The table below lists the minimum optical phonon frequency, band gap and maximum zone-centre phonon frequency without LO shift of 9 crystals that contain oxygen, which we calculate with PBEsol in VASP. The formula fixes the mean atomic mass, so this column does not depend on the calculations.

```
crystal,structure,min. optical phonon at Γ (cm⁻¹),band gap (eV),"max. phonon at Γ, no LO shift (cm⁻¹)",mean atomic mass (u)
Nb2Hg2O7,Fd-3m,-90,0.540,859,63.5
NiBiO3,R3c,100,0.000,543,63.1
LaAgTeO,P3m1,51,0.000,336,97.6
B3BiO6,C2,126,3.872,1457,33.7
La2TiRuO6,P4/mmm,-212,0.000,783,52.3
MgHgO2,Pmmn,45,0.000,576,64.2
ZrTiO4,I4_1md,76,2.338,787,33.8
TaPbSbO6,F-43m,-78,2.776,916,67.3
SiGeO4,I-4m2,257,3.405,863,27.5
```

In most cases, a crystal with a larger band gap also has a higher maximum zone-centre phonon frequency without LO shift. ZrTiO4 and Nb2Hg2O7 go against this tendency: ZrTiO4 has the larger band gap (2.338 eV against 0.540 eV), yet its maximum zone-centre phonon frequency without LO shift is lower (787 cm⁻¹ against 859 cm⁻¹). The table lists imaginary phonon frequencies as negative numbers. Any negative value therefore marks a structure that is not stable in this form.